**Computed values: Poisson's ratio, bulk modulus and Young's modulus of crystals of four elements**

This table holds calculated Poisson's ratio, bulk modulus and Young's modulus for 18 crystals of four elements. The method was PET-OMat-S, run in UPET 0.3.1. Unlike the other columns, the mean atomic mass is fixed by the formula. It was not calculated.

| crystal | structure | mean atomic mass (u) | Poisson's ratio | bulk modulus (GPa) | Young's modulus (GPa) |
|---|---|---|---|---|---|
| NiSnP2O8 | C2/m | 30.61 | 0.21 | 84.44 | 144 |
| ScAl4Ga3N8 | R-3m | 29.63 | 0.22 | 213.05 | 363 |
| YSc3InN5 | Cmmm | 40.86 | 0.22 | 174.48 | 294 |
| Ga4SbAs2P | R3m | 72.68 | 0.24 | 55.74 | 87 |
| Al2Ga4As3P3 | P1 | 54.21 | 0.24 | 68.67 | 107 |
| MnFe7CoNi5 | P4mm | 57.02 | 0.26 | 141.25 | 204 |
| FeCoPdRh | Pmmm | 81.03 | 0.27 | 148.22 | 205 |
| Al4CdAs4Te | R3m | 64.76 | 0.28 | 59.10 | 79 |
| ZrNb2CN2 | Imm2 | 52.84 | 0.28 | 265.62 | 353 |
| AlIn3SbAs3 | R3m | 89.75 | 0.28 | 46.76 | 62 |
| MnCoNi2B4 | Pm | 34.31 | 0.29 | 259.77 | 325 |
| HfTiCuBi3 | Pmm2 | 152.81 | 0.30 | 73.30 | 89 |
| MnFeNiPd | Pmm2 | 68.97 | 0.31 | 144.85 | 162 |
| Ti2TaRuO8 | Pmmm | 42.15 | 0.31 | 215.42 | 240 |
| TaCuRhRu | P4mm | 112.12 | 0.34 | 215.80 | 211 |
| Co2NiRuSi8 | P2/m | 41.86 | 0.36 | 162.56 | 133 |
| GaInSbN | P3m1 | 80.08 | 0.37 | 63.25 | 49 |
| CdPb4Te4S | R3m | 148.37 | 0.43 | 38.85 | 16 |

In Young's modulus, ScAl4Ga3N8 leads the table with 363 GPa. CdPb4Te4S comes last with 16 GPa. Where the Young's modulus is higher, the bulk modulus is mostly higher too.

Check MnFe7CoNi5 and Co2NiRuSi8 for yourself. MnFe7CoNi5 has the higher Young's modulus (204 GPa, against 133 GPa for Co2NiRuSi8), yet its bulk modulus (141.25 GPa) is lower than that of Co2NiRuSi8 (162.56 GPa). The tendency fails for ScAl4Ga3N8 and MnCoNi2B4 too. With 363 GPa against 325 GPa, ScAl4Ga3N8 has the higher Young's modulus. Its bulk modulus, 213.05 GPa, is lower than the 259.77 GPa found for MnCoNi2B4. 3 crystals in the table contain antimony. Their mean Young's modulus is 66 GPa. The others average 195 GPa.